Values of elastic constant C33, band gap and elastic constant C11 for crystals that contain lithium

For 9 crystals that contain lithium, the elastic constant C33, band gap and elastic constant C11 were computed with r2SCAN using the unnamed code, and the results are given in the table.

| crystal | structure | C33 (GPa) | band gap (eV) | C11 (GPa) |
|---|---|---|---|---|
| LiAlSi | P4/nmm | 88 | 0.00 | 101 |
| Li2F | CdI2 type | 103 | 0.00 | 84 |
| Li5ZrAs2N | P4/mmm | 215 | 0.00 | 128 |
| LiPt8 | I4/mmm | 329 | 0.00 | 380 |
| LiAgO | I4/mmm | 100 | 1.49 | 119 |
| LiInTe2 | I-42d | 39 | 1.91 | 35 |
| LiCuIBr | P3m1 | 40 | 2.21 | 47 |
| NaLiTe | P4/nmm | 43 | 2.94 | 54 |
| Li2LuInO4 | I-4m2 | 75 | 3.17 | 200 |

In most cases, a crystal with a larger band gap than another has the lower elastic constant C33 of the two. Compared with LiInTe2, Li2LuInO4 has a larger band gap (3.17 eV versus 1.91 eV) but a higher elastic constant C33 (75 GPa versus 39 GPa), contrary to the general pattern.